This table gives the minimum direct gaps of 9 crystals that contain fluorine. The values come from optB88-vdW calculations run in VASP. Atomic positions and cells were relaxed beforehand with PBEsol. The mean atomic mass is not a result of the calculations. It follows from the formula.

| crystal | structure | minimum direct gap (eV) | mean atomic mass (u) |
|---|---|---|---|
| CsRbTiF6 | P3m1 | 4.94 | 42.25 |
| NbO2F | Amm2 | 2.29 | 35.98 |
| CsRbZrF6 | P3m1 | 7.09 | 47.07 |
| Li4AgF5 | I4/mmm | 2.67 | 23.06 |
| Ag5Cl4F | I4/mmm | 1.20 | 70.01 |
| LaH2F | P4/mmm | 2.25 | 39.98 |
| YH2F | P4/mmm | 2.55 | 27.48 |
| ScH2F | P4/mmm | 2.21 | 16.49 |
| IrF3 | R-3c | 1.30 | 62.30 |

The largest minimum direct gap in the table belongs to CsRbZrF6, at 7.09 eV. The smallest belongs to Ag5Cl4F, at 1.20 eV. Knowing the mean atomic mass of a crystal here gives no clear hint about its minimum direct gap. In the series ScH2F 2.21 eV, YH2F 2.55 eV, LaH2F 2.25 eV, only one element changes, moving down its group. The minimum direct gap rises at some steps and falls at others.